Below are the volume per atom, transverse speed of sound and electron mean free path at 300 K of 8 crystals of three elements. All values come from calculations with PBEsol in the unnamed plane-wave code.

| crystal | structure | volume per atom (Å³) | transverse speed of sound (km/s) | electron mean free path at 300 K (nm) |
|---|---|---|---|---|
| AlCuRh2 | Pmm2 | 13.09 | 3.10 | 10 |
| NbAlC2 | P3m1 | 12.25 | 3.81 | 7 |
| WMoC | I4_1md | 12.13 | 3.79 | 6 |
| ZrNb3N4 | P-6m2 | 10.73 | 4.90 | 13 |
| TaNbMo2 | Heusler | 16.31 | 2.72 | 16 |
| NbMoN2 | Imm2 | 10.26 | 4.97 | 6 |
| Ti2TaAl5 | P4/mmm | 15.75 | 3.90 | 9 |
| Hf4CN3 | I4/mmm | 11.62 | 3.66 | 8 |

The volume per atom ranges from 10.26 Å³ for NbMoN2 to 16.31 Å³ for TaNbMo2. On the whole, the transverse speed of sound and the volume per atom move in opposite directions: where the transverse speed of sound is higher, the volume per atom is mostly smaller. An exception can be seen in Ti2TaAl5 and Hf4CN3. With a transverse speed of sound of 3.90 km/s against 3.66 km/s, Ti2TaAl5 has the higher transverse speed of sound, and still its volume per atom is larger: 15.75 Å³ against 11.62 Å³ for Hf4CN3. A mean volume per atom of 10.87 Å³ is found for the 3 crystals that contain nitrogen, against 13.91 Å³ for the remaining ones.